**Calculated elastic constant C13 and elastic constant C11 of crystals of space group R3m**

We calculate the elastic constant C13 and elastic constant C11 of 15 crystals of space group R3m with MACE-MPA-0, using MACE 0.3.16, and collect the results in the table below.

```
crystal,C13 (GPa),C11 (GPa)
InBiSbAs,40.2,57.8
In3B2Sb4P,46.7,57.9
HgGeSb2,30.9,59.9
CdPbSeS,35.8,73.7
Zn6CdTe5Se2,26.1,75.7
AlIn4As5,32.8,91.1
Co2Cu3AgSn2,74.3,102.2
Ga8As4P3N,41.8,129.5
GaAsO3,18.9,191.2
Hf2CoAuSn2,89.2,196.2
AlInCdO4,107.8,198.5
Ga2CO,71.3,208.6
Mn2Fe2Co2PdPt,84.8,227.8
Mg3CdSiSnO8,101.0,238.8
TaCuWMo3,160.7,362.2
```

The table shows a tendency for elastic constant C11 and elastic constant C13 to rise together. Compare GaAsO3 with In3B2Sb4P: GaAsO3 has the higher elastic constant C11, 191.2 GPa against 57.9 GPa, while its elastic constant C13 of 18.9 GPa is lower than the 46.7 GPa of In3B2Sb4P.

We see the same break for Zn6CdTe5Se2 compared with InBiSbAs. The elastic constant C11 of Zn6CdTe5Se2 is higher, at 75.7 GPa against 57.8 GPa for InBiSbAs, while its elastic constant C13 is lower, at 26.1 GPa against 40.2 GPa. A mean elastic constant C11 of 58.5 GPa holds for the 3 crystals that contain antimony, against 174.6 GPa for the remaining ones.